WC calculations in SIESTA 5.4.2 gave the mean nearest-neighbour distance, bulk modulus and band gap listed here for 11 crystals that contain zinc. The mean atomic mass column is derived from the formula, not computed.

| crystal | structure | mean atomic mass (u) | mean nearest-neighbour distance (Å) | bulk modulus (GPa) | band gap (eV) |
|---|---|---|---|---|---|
| K2ZnCdBi2 | P-6m2 | 112 | 3.11 | 22 | 0.0 |
| ZnCdSn2Sb4 | I-4 | 113 | 2.73 | 44 | 0.0 |
| ZrZnCu2 | Heusler | 71 | 2.64 | 152 | 0.0 |
| ZnSnS2 | R-3m | 62 | 2.64 | 79 | 0.0 |
| ZnHgTeSe | P3m1 | 118 | 2.57 | 52 | 0.0 |
| Zn2AsI | R3m | 83 | 2.49 | 35 | 0.3 |
| ZnHgS2 | P6_3mc | 83 | 2.40 | 65 | 0.5 |
| MgZnS2 | P3m1 | 38 | 2.37 | 64 | 2.5 |
| Mg3ZnO4 | R-3m | 25 | 2.12 | 160 | 3.3 |
| CaZn3O4 | Amm2 | 38 | 1.98 | 121 | 1.3 |
| MgZnO2 | Pmc2_1 | 30 | 1.97 | 137 | 2.0 |

The highest bulk modulus belongs to Mg3ZnO4 at 160 GPa, the lowest bulk modulus to K2ZnCdBi2 at 22 GPa. In most cases, a crystal with a higher mean atomic mass has a lower bulk modulus. ZrZnCu2 goes against this: its mean atomic mass is higher than that of MgZnS2 (71 u against 38 u), yet its bulk modulus is higher (152 GPa against 64 GPa). As usual for WC, the calculated band gaps are likely smaller than measured.